For 9 crystals of space group P1 that contain sulfur, we calculated the lattice parameter a and lattice parameter b with HSE06, running VASP. Here is what came out.

| crystal | a (Å) | b (Å) |
|---|---|---|
| Al3GaTe2Se2S2 | 7.2054 | 7.215 |
| Pt8SeS7 | 6.4462 | 6.483 |
| Ga3InS6 | 6.5884 | 6.629 |
| Cu4SiGeS6 | 6.3921 | 6.359 |
| CdCu2GeS4 | 6.6170 | 6.618 |
| BeAg2SiS4 | 6.2623 | 6.257 |
| GaIn3S6 | 6.8531 | 6.899 |
| ZnCu2GeS4 | 6.5133 | 6.519 |
| AlGa3Te2Se2S2 | 7.2031 | 7.224 |

The lattice parameter a ranges from 6.2623 Å for BeAg2SiS4 up to 7.2054 Å for Al3GaTe2Se2S2. As a rough rule here, the larger the lattice parameter a, the larger the lattice parameter b. Compare Al3GaTe2Se2S2 with AlGa3Te2Se2S2. The lattice parameter a is larger for Al3GaTe2Se2S2 (7.2054 Å against 7.2031 Å), but the lattice parameter b of Al3GaTe2Se2S2 is smaller (7.215 Å against 7.224 Å). The 4 crystals that contain gallium have a mean lattice parameter a of 6.9625 Å, compared with 6.4462 Å for the rest.